# Crystals of space group P4/nmm: mean nearest-neighbour distance, Debye temperature and Poisson's ratio

The following table contains calculated mean nearest-neighbour distance, Debye temperature and Poisson's ratio for 16 crystals of space group P4/nmm. The calculations used PET-OMAD-S as implemented in UPET.

| crystal | mean nearest-neighbour distance (Å) | elastic Debye temperature (K) | Poisson's ratio |
|---|---|---|---|
| ZrSiO | 2.23 | 614.22 | 0.24 |
| MoO3 | 1.80 | 542.94 | 0.24 |
| ZrSiS | 2.59 | 528.56 | 0.23 |
| WMoO6 | 1.82 | 522.10 | 0.26 |
| TiV2N | 2.11 | 515.98 | 0.34 |
| ZrSiSe | 2.67 | 432.31 | 0.23 |
| MoSiAs | 2.55 | 409.08 | 0.32 |
| TaNbN | 2.20 | 395.61 | 0.32 |
| NaZnAs | 2.73 | 272.76 | 0.26 |
| HfSnSe | 2.78 | 272.43 | 0.29 |
| NaGaSi | 2.75 | 258.74 | 0.32 |
| KMgBi | 3.20 | 170.09 | 0.24 |
| NaAgTe | 2.98 | 163.88 | 0.32 |
| CsKS | 3.20 | 152.72 | 0.32 |
| RbCdSb | 3.18 | 150.71 | 0.26 |
| PbIF | 2.81 | 117.12 | 0.26 |

ZrSiO has the highest Debye temperature in the table, 614.22 K. The lowest value, 117.12 K, belongs to PbIF. The table shows a tendency for the mean nearest-neighbour distance and the Debye temperature to vary in opposite directions. Contrary to this tendency, the Debye temperature of KMgBi (170.09 K) is higher than that of PbIF (117.12 K), even though the mean nearest-neighbour distance of KMgBi (3.20 Å) is larger than that of PbIF (2.81 Å). The tendency is also not followed by ZrSiO relative to WMoO6: with a larger mean nearest-neighbour distance (2.23 Å as opposed to 1.82 Å), ZrSiO has a higher Debye temperature (614.22 K as opposed to 522.10 K). The 3 crystals in the table that contain oxygen differ in mean Debye temperature from the others: 559.75 K compared with 295.38 K. The series ZrSiO 614.22 K, ZrSiS 528.56 K, ZrSiSe 432.31 K replaces one element by heavier members of its group, and the Debye temperature drops at each step.